## A table of maximum gap near the Fermi level, maximum shift of a host atom and defect formation energy for point defects in crystals that contain cadmium

The table below lists 15 point defects in crystals that contain cadmium with their maximum gap near the Fermi level, maximum shift of a host atom and defect formation energy, all of them calculated with r2SCAN in the unnamed code.

```
crystal      crystal structure                                                       defect  max. gap near the Fermi level (eV)  max. shift of a host atom (Å)  defect formation energy (eV)
Cd4SeS3                   P3m1             Se-on-S antisite (site 1 of 3), cell of 32 atoms                                 1.3                           0.10                           0.2
Na3Li3CdBr8               C2/m            Cd-on-Na antisite (site 1 of 2), cell of 30 atoms                                 3.5                           0.10                           3.6
Cd6TeSe5                  P3m1            Te-on-Se antisite (site 5 of 5), cell of 36 atoms                                 0.6                           0.14                           0.4
BeCdGe2As4                 I-4                            Li interstitial, cell of 33 atoms                                 0.5                           0.14                           0.0
Zn2Cd5Se6S                 R3m            Cd-on-Zn antisite (site 2 of 2), cell of 42 atoms                                 1.1                           0.16                           0.0
Cr2CdS4                 spinel                                 Cr vacancy, cell of 27 atoms                                 0.5                           0.16                           5.6
Cd3TeSe2                Cmc2_1  Se-on-Cd antisite (next to 3 Se and 1 Te), cell of 36 atoms                                 1.0                           0.22                           2.9
Cd3Hg2S5                   R3m             S-on-Hg antisite (site 2 of 2), cell of 30 atoms                                 0.7                           0.56                           2.3
ZnCd3S4                  P-43m                                  S vacancy, cell of 31 atoms                                 2.2                           0.57                           2.9
Cd2TeSe                  P-4m2                                 Te vacancy, cell of 31 atoms                                 1.3                           0.85                           2.6
Cd2SnO4                   Pbam                            Ti interstitial, cell of 29 atoms                                 0.9                           1.05                           1.8
Zn2CdTe2S                   Cm         Te vacancy (next to 1 Cd and 3 Zn), cell of 35 atoms                                 1.5                           1.43                           3.1
CdTe                  wurtzite                            Te interstitial, cell of 37 atoms                                 0.8                           1.52                           2.9
Zn2CdO3                 Cmc2_1                            Cd interstitial, cell of 25 atoms                                 0.5                           1.97                           3.4
HgCdTe2                     Cm                   Te vacancy (site 6 of 6), cell of 35 atoms                                 0.7                           2.36                           1.7
```

As far as this table goes, the maximum gap near the Fermi level and the maximum shift of a host atom have no clear connection.

We treat the defects as neutral, and the energies refer to exchanging atoms with the pure elements.